**Computed maximum zone-centre phonon frequency without LO shift, effective hole mass and density of crystals that contain lead**

Each row holds one of 6 crystals that contain lead. The columns give maximum zone-centre phonon frequency without LO shift, effective hole mass and density. The values come from calculations with PBE in CP2K 2026.2.

| crystal | max. phonon at Γ, no LO shift (cm⁻¹) | hole mass (mₑ) | density (g/cm³) |
|---|---|---|---|
| Ba2HfPbO6 (P4/mmm) | 691.46 | 1.20 | 8.01 |
| CsPbBr3 (cubic perovskite) | 72.64 | 0.17 | 4.39 |
| CdPbSe2 (P-4m2) | 148.70 | 0.67 | 5.61 |
| CsPbCl3 (cubic perovskite) | 106.86 | 0.21 | 3.88 |
| Sr2TiPbO6 (P4/mmm) | 724.86 | 1.33 | 6.16 |
| LiRePb2O6 (Fm-3m) | 794.19 | 0.47 | 9.04 |

At 9.04 g/cm³, LiRePb2O6 has the highest density in the table. At the other end stands CsPbCl3, with 3.88 g/cm³. Crystals with a higher maximum zone-centre phonon frequency without LO shift mostly have a higher density as well. The rule has exceptions. The tendency fails for CsPbCl3 and CsPbBr3. The maximum zone-centre phonon frequency without LO shift is 106.86 cm⁻¹ for CsPbCl3 and 72.64 cm⁻¹ for CsPbBr3. The density is 3.88 g/cm³ for CsPbCl3 and 4.39 g/cm³ for CsPbBr3, so that of CsPbCl3 is lower. Crystals that contain oxygen number 3. Their density averages 7.74 g/cm³. The rest average 4.63 g/cm³.